**Calculated elastic constant C11 and Poisson's ratio of crystals that contain oxygen**

This table gives elastic constant C11 and Poisson's ratio for 10 crystals that contain oxygen. Calculations done in VASP 6.6.1 at the LDA level.

\begin{tabular}{lrr}
\hline
crystal & C11 (GPa) & Poisson's ratio \\
\hline
VO2 (rutile) & 359 & 0.3067 \\
ZrGeO4 (I-4m2) & 332 & 0.3671 \\
AlGaAu2O4 (R-3m) & 308 & 0.3418 \\
Hf2SiSnO8 (I-4m2) & 360 & 0.3572 \\
ScTaSi2O8 (I-4m2) & 454 & 0.2981 \\
MgO (rock salt) & 333 & 0.1899 \\
SrO (NiAs type) & 166 & 0.2766 \\
SrZr2PbO6 (Fm-3m) & 362 & 0.2819 \\
PbGeO3 (cubic perovskite) & 316 & 0.2431 \\
GaBiO3 (R3c) & 271 & 0.3212 \\
\hline
\end{tabular}

Poisson's ratio runs from 0.1899 for MgO up to 0.3671 for ZrGeO4. Sorting by Poisson's ratio says little about elastic constant C11 here.